Listed below are the net spin moments per atom of 9 crystals that contain oxygen, as calculated with rev-vdW-DF2 using VASP 6.6.1. The geometries were not relaxed in these calculations but had been optimized earlier with PBE. The column for the mean atomic mass contains no calculated results, since this quantity is determined by the formula.

```
crystal,structure,net moment per atom (μB),mean atomic mass (u)
Ta2VMoO8,Cm,0.25,53
Sr3Ru2O7,I4/mmm,0.32,48
BaMnO3,P6_3/mmc,0.60,48
SrRuO3,I4/mcm,0.36,47
HfV2O6,C222,0.22,42
NbMoO5,Amm2,0.07,38
Cr2O3,R-3c,0.00,30
VO2,P4_2/mnm,0.33,28
VO2,rutile,0.33,28
```

The largest net spin moment per atom in the table is found for BaMnO3, at 0.60 μB, and the smallest for Cr2O3, at 0.00 μB. A systematic dependence of the net spin moment per atom on the mean atomic mass cannot be identified from these data.